Maximum zone-centre phonon frequency without LO shift, mean nearest-neighbour distance and formation energy for a set of crystals that contain bismuth

For each of 7 crystals that contain bismuth, maximum zone-centre phonon frequency without LO shift, mean nearest-neighbour distance and formation energy are given. These were obtained with PET-OMat-S, run in UPET.

| crystal | structure | max. phonon at Γ, no LO shift (cm⁻¹) | mean nearest-neighbour distance (Å) | formation energy (eV/atom) |
|---|---|---|---|---|
| BiAs | R3m | 136.93 | 2.8524 | 0.0001 |
| AlNi6Bi | Pmm2 | 296.79 | 2.5219 | -0.0928 |
| LiSnBi | half-Heusler | 144.65 | 3.1607 | -0.1033 |
| CuBiSe2 | R3m | 176.41 | 2.5662 | -0.1161 |
| NaBi2 | cubic Laves | 82.06 | 3.5164 | -0.1460 |
| PdPt3Bi8 | R-3 | 136.92 | 2.8131 | -0.1884 |
| BaMnBiP | I4/mmm | 290.29 | 2.8417 | -0.5477 |

A tendency is seen: as the maximum zone-centre phonon frequency without LO shift rises, the mean nearest-neighbour distance mostly falls. Compare LiSnBi (maximum zone-centre phonon frequency without LO shift 144.65 cm⁻¹, mean nearest-neighbour distance 3.1607 Å) with PdPt3Bi8 (maximum zone-centre phonon frequency without LO shift 136.92 cm⁻¹, mean nearest-neighbour distance 2.8131 Å). LiSnBi has the higher maximum zone-centre phonon frequency without LO shift, yet the larger mean nearest-neighbour distance. The mean nearest-neighbour distance ranges from 2.5219 Å for AlNi6Bi to 3.5164 Å for NaBi2.